The table below lists the density of states near the Fermi level, lattice parameter a and density of 10 crystals of space group P-6m2, all calculated with SCAN in GPAW 26.7.0.

| crystal | DOS within 0.2 eV of the Fermi level (states/eV per atom) | a (Å) | density (g/cm³) |
|---|---|---|---|
| Zn3Ge3B2C2 | 0.18 | 3.4801 | 6.0 |
| ZrMoN2 | 0.20 | 2.9529 | 8.1 |
| HfMoN2 | 0.23 | 2.9358 | 11.6 |
| AlAu2Sn | 0.27 | 4.0816 | 11.2 |
| TiMoN2 | 0.27 | 2.8534 | 7.3 |
| RuMoGe | 0.33 | 4.2096 | 10.4 |
| TaNbC2 | 0.35 | 3.0909 | 11.2 |
| TaRuGe | 0.45 | 4.2402 | 13.1 |
| NbRuGe | 0.45 | 4.2471 | 9.7 |
| VRuGe | 0.65 | 4.1456 | 9.0 |

The density of states near the Fermi level ranges from 0.18 states/eV per atom for Zn3Ge3B2C2 up to 0.65 states/eV per atom for VRuGe. There is a general tendency for the density of states near the Fermi level to be higher when the lattice parameter a is larger, but it is a tendency, not a strict rule. Zn3Ge3B2C2 and TiMoN2 go against the trend. The lattice parameter a is larger for Zn3Ge3B2C2 (3.4801 Å versus 2.8534 Å), but the density of states near the Fermi level of Zn3Ge3B2C2 (0.18 states/eV per atom) is lower than that of TiMoN2 (0.27 states/eV per atom). Another exception: AlAu2Sn has a larger lattice parameter a than TaNbC2 (4.0816 Å against 3.0909 Å), but its density of states near the Fermi level is lower, 0.27 states/eV per atom compared with 0.35 states/eV per atom. The 4 crystals that contain ruthenium have a mean density of states near the Fermi level of 0.47 states/eV per atom, and the rest have a mean of 0.25 states/eV per atom.